Results for crystals that contain germanium: Debye temperature and elastic constant C11

The table lists Debye temperature and elastic constant C11 for 16 crystals that contain germanium. All values were calculated with PET-MAD-S 1.6 in UPET 0.3.1.

| crystal | elastic Debye temperature (K) | C11 (GPa) |
|---|---|---|
| GeS2 (P3_121) | 237.37 | 39.9 |
| Ca3GeSe4 (Pm-3m) | 318.64 | 117.6 |
| RuSiGe (P4/nmm) | 420.99 | 241.9 |
| W2Si3Ge (P4mm) | 542.78 | 356.4 |
| Ga2GeTe (I-42d) | 261.41 | 80.9 |
| MgGeO3 (R-3) | 716.96 | 373.6 |
| Ge3Sn3N8 (R3) | 465.17 | 250.4 |
| Ta2GeC (R-3m) | 309.03 | 277.2 |
| Si4Ge4SnC (R3m) | 376.57 | 127.5 |
| NbGe2 (I4/mmm) | 520.81 | 245.0 |
| TiNbGeC (R3m) | 466.96 | 252.0 |
| YCd2Ge2 (P-3m1) | 250.36 | 118.0 |
| SiGeSn2 (R3m) | 235.80 | 76.0 |
| Ge5SnN8 (F-43m) | 690.72 | 333.3 |
| SiGeSn2 (P3m1) | 261.32 | 96.7 |
| GeSn2S3 (P-3m1) | 298.01 | 94.8 |

The Debye temperature ranges from 235.80 K for SiGeSn2 (R3m) to 716.96 K for MgGeO3. A higher Debye temperature tends to go with a higher elastic constant C11. This is a tendency, not a strict rule. Compare RuSiGe with Ta2GeC. The Debye temperature is 420.99 K for RuSiGe and 309.03 K for Ta2GeC. The elastic constant C11 is 241.9 GPa for RuSiGe and 277.2 GPa for Ta2GeC, so RuSiGe has the lower elastic constant C11 despite its higher Debye temperature.